# Elastic constant C12 and elastic constant C11 of crystals of space group P4/mmm

The table below gives elastic constant C12 and elastic constant C11 for 9 crystals of space group P4/mmm, calculated with PBEsol using the unnamed code.

```
crystal    C12 (GPa)  C11 (GPa)
Ta3NbC4        277.6      611.9
HfTa3C4        230.7      594.6
TiNbAsC        174.6      352.1
MgZr2BrN3      104.8      346.8
Sr2Ti2O5       140.6      313.6
NiCu2Pt        188.8      269.9
YInF6           15.5      216.0
Ge2SeS          66.9      133.3
BaSrSbCl        30.1       53.1
```

Across the table, a higher elastic constant C12 tends to go with a higher elastic constant C11. Compare NiCu2Pt with MgZr2BrN3. Although NiCu2Pt has the higher elastic constant C12 (188.8 GPa, against 104.8 GPa), its elastic constant C11 of 269.9 GPa is lower than the 346.8 GPa of MgZr2BrN3.